Results for crystals of space group R3: volume per atom, elastic constant C11 and shear modulus

Each of the 11 crystals of space group R3 in the table was calculated with PET-OMat-S in UPET 0.3.1, and the rows give the resulting volume per atom, elastic constant C11 and shear modulus.

| crystal | volume per atom (Å³) | C11 (GPa) | shear modulus (GPa) |
|---|---|---|---|
| Ru4SiSn3 | 16.6 | 233.90 | 56 |
| Co3NiSn4 | 15.9 | 177.44 | 45 |
| Pd4SiGe3 | 15.8 | 137.44 | 16 |
| Ge7C5 | 14.1 | 276.59 | 99 |
| Al5Cu5Ru2 | 13.5 | 172.82 | 43 |
| LaFe2BiO6 | 12.7 | 247.09 | 62 |
| LiNbTeO6 | 11.9 | 216.29 | 90 |
| Al5GaN6 | 10.8 | 367.94 | 121 |
| Ti2FeNiO6 | 10.6 | 289.31 | 62 |
| ScCrFeCoO6 | 10.3 | 313.71 | 91 |
| VMn2AlO6 | 10.3 | 305.32 | 73 |

In the elastic constant C11 column, the top value is found for Al5GaN6 and the bottom value for Pd4SiGe3, 367.94 GPa and 137.44 GPa respectively. In most pairs of crystals, the one with the higher shear modulus also has the higher elastic constant C11. Compare LiNbTeO6 with Ti2FeNiO6: although LiNbTeO6 has the higher shear modulus, 90 GPa as opposed to 62 GPa, its elastic constant C11 (216.29 GPa) is lower than that of Ti2FeNiO6 (289.31 GPa). The tendency is broken by Ge7C5 and VMn2AlO6 as well. Here the higher shear modulus belongs to Ge7C5, 99 GPa as opposed to 73 GPa, whereas the elastic constant C11 is lower for Ge7C5 (276.59 GPa) than for VMn2AlO6 (305.32 GPa). With a shear modulus of 90 GPa for LiNbTeO6 and 91 GPa for ScCrFeCoO6, the two crystals are almost alike in this respect, yet their elastic constant C11 differs markedly, 216.29 GPa compared with 313.71 GPa.